We calculate the mean nearest-neighbour distances of 12 crystals that contain copper with PBE in VASP, and the table below gives the results. Unlike the other columns, the mean atomic mass follows directly from the formula.

| crystal | mean atomic mass (u) | mean nearest-neighbour distance (Å) |
|---|---|---|
| CuAg2Sn (Pmm2) | 99.5 | 2.8761 |
| InCuAu2Sn (P3m1) | 138.2 | 2.7599 |
| NiCu2AuSn2 (I4mm) | 103.4 | 2.5947 |
| HfFeCu6Sb4 (I4mm) | 91.9 | 2.6691 |
| LaCuSeO (P4/nmm) | 74.4 | 2.4552 |
| Cu3AuCl4 (I4/mmm) | 66.2 | 2.5362 |
| SrCu3Ru4O12 (Im-3) | 43.7 | 1.9946 |
| Al2CuPt (P4mm) | 78.1 | 2.5803 |
| Al2CoCu (R3m) | 44.1 | 2.4992 |
| Al2CuMo2 (I4mm) | 61.9 | 2.6737 |
| Cu6PdSn (P4/mmm) | 75.8 | 2.6393 |
| KNbCu2Se4 (Ama2) | 71.9 | 2.5713 |

- SrCu3Ru4O12 gives the smallest mean nearest-neighbour distance we find in this table, 1.9946 Å, while CuAg2Sn gives the largest mean nearest-neighbour distance, 2.8761 Å.
- Crystals with a larger mean nearest-neighbour distance mostly have a higher mean atomic mass as well.
- Al2CuMo2 and Al2CuPt go against this tendency. The mean nearest-neighbour distance of Al2CuMo2 is larger (2.6737 Å against 2.5803 Å), yet its mean atomic mass is lower (61.9 u against 78.1 u).
- A second exception involves HfFeCu6Sb4 and NiCu2AuSn2: HfFeCu6Sb4 has the larger mean nearest-neighbour distance (2.6691 Å against 2.5947 Å), yet its mean atomic mass is lower than that of NiCu2AuSn2 (91.9 u against 103.4 u).

Whether all of these crystals can be made lies outside what such calculations show, and some are known only on paper.